Computed minimum direct gap, mean nearest-neighbour distance and density for crystals that contain titanium

The table below lists the minimum direct gap, mean nearest-neighbour distance and density of 11 crystals that contain titanium, calculated with PBE+U in the unnamed code. Unlike the other columns, the mean atomic mass comes from the chemical formula, not from the calculations.

```
crystal,structure,mean atomic mass (u),minimum direct gap (eV),mean nearest-neighbour distance (Å),density (g/cm³)
Ti2SnPb3O9,P4/mmm,65,2.329,2.1544,8.30
Ba2TiSnO6,Pmm2,54,2.261,2.1537,6.40
Sr2ZrTiO6,I4/m,41,2.986,2.1261,5.16
Ba2ZrTiO6,P4/mmm,51,2.551,2.2026,6.02
SrCaTi2O6,Cmmm,32,2.589,2.0856,4.44
HfTi2Pb3O9,P4/mmm,69,2.213,2.1555,8.69
SrCaTi2O6,Pmm2,32,2.743,2.0347,4.33
LiLaZrTiO6,P2/m,38,2.686,2.1018,4.98
NaLaZrTiO6,P2/m,40,2.777,2.1122,5.10
Sr2TiSnO6,P4/mmm,44,2.780,2.1503,5.56
ZrTiPb2O6,I4/m,65,2.415,2.1413,8.00
```

As a rule, the larger the mean nearest-neighbour distance, the higher the density, though not without exceptions. One pair that goes against it is Ba2ZrTiO6 (mean nearest-neighbour distance 2.2026 Å, density 6.02 g/cm³) and Ti2SnPb3O9 (mean nearest-neighbour distance 2.1544 Å, density 8.30 g/cm³). Ba2ZrTiO6 has the larger mean nearest-neighbour distance, yet its density is lower.